We calculated static permittivity, refractive index, volume per atom and minimum optical phonon frequency for 10 crystals of three elements. The method was PBEsol. The program was the unnamed code. The results are listed below.

| crystal | structure | static relative permittivity | long-wavelength refractive index | volume per atom (Å³) | min. optical phonon at Γ (cm⁻¹) |
|---|---|---|---|---|---|
| SrAg2O2 | I4_1/amd | 30 | 2.5 | 16.33 | 16.9 |
| Si2N2O | Cmc2_1 | 6 | 1.8 | 11.97 | 177.9 |
| LaLuSe3 | Pnma | 21 | 2.9 | 26.38 | 28.4 |
| Mg4Te3Se | Pm | 8 | 2.3 | 31.41 | 37.4 |
| ZnGeO3 | R-3 | 15 | 2.1 | 9.91 | 125.8 |
| BiBrO | Pnma | 25 | 2.6 | 21.45 | 37.9 |
| ThGeO4 | I4_1/amd | 14 | 2.0 | 14.25 | 101.0 |
| LaTaO4 | Cmc2_1 | 46 | 2.3 | 13.49 | 55.5 |
| HfTiO4 | P2_1/m | 11 | 1.9 | 18.40 | 19.7 |
| Ba2PbO4 | I4/mmm | 36 | 2.3 | 17.47 | 64.5 |

The minimum optical phonon frequency ranges from 16.9 cm⁻¹ for SrAg2O2 to 177.9 cm⁻¹ for Si2N2O. Crystals with a larger volume per atom mostly have a lower minimum optical phonon frequency. Mg4Te3Se and SrAg2O2 run against this tendency. The volume per atom of Mg4Te3Se is larger, at 31.41 Å³ against 16.33 Å³. Yet its minimum optical phonon frequency is higher, at 37.4 cm⁻¹ against 16.9 cm⁻¹.